### Distance to the site's neighbours and maximum atomic spin moment for a set of point defects in crystals that contain hafnium

I calculated distance to the site's neighbours and maximum atomic spin moment for 13 point defects in crystals that contain hafnium with PBEsol, using VASP. The results are collected in the table below.

| crystal | crystal structure | defect | mean distance to neighbours (Å) | max. spin moment of an atom (μB) |
|---|---|---|---|---|
| HfTi2NbO8 | Cmm2 | N-doped, cell of 24 atoms | 1.965 | 0.0 |
| Ba2ZrHfO6 | P4/mmm | V-doped, cell of 40 atoms | 1.984 | 0.9 |
| Zr3HfO8 | Pmm2 | Nb-doped, cell of 24 atoms | 2.003 | 0.7 |
| ZrHfSi2O8 | I-4m2 | Bi-doped, cell of 36 atoms | 2.054 | 0.3 |
| HfSnO4 | Pmn2_1 | 6.25% N | 2.126 | 0.5 |
| HfO2 | Pca2_1 | Cu-doped, cell of 24 atoms | 2.145 | 0.3 |
| HfSiO4 | I4_1/amd | Nb-doped, cell of 36 atoms | 2.159 | 0.8 |
| Hf3TiN4 | Pm-3m | V-doped, cell of 32 atoms | 2.225 | 1.5 |
| Sr2HfRuO6 | I4/m | 8.33% Cl | 2.350 | 1.3 |
| ZrHf2TiO8 | Pm | 12.5% N | 2.416 | 0.3 |
| HfWO5 | Pmc2_1 | 5% P | 2.449 | 0.4 |
| HfTi3O8 | P2/m | 12.5% Cl | 2.474 | 0.4 |
| ZrHfN2Cl2 | – | Te-doped, sheet, cell of 24 atoms | 3.242 | 0.4 |

Within this set, the distance to the site's neighbours does not follow the maximum atomic spin moment in any recognizable manner. Of all the crystals, V-doped Hf3TiN4 has the largest maximum atomic spin moment, at 1.5 μB, and N-doped HfTi2NbO8 has the smallest, at 0.0 μB.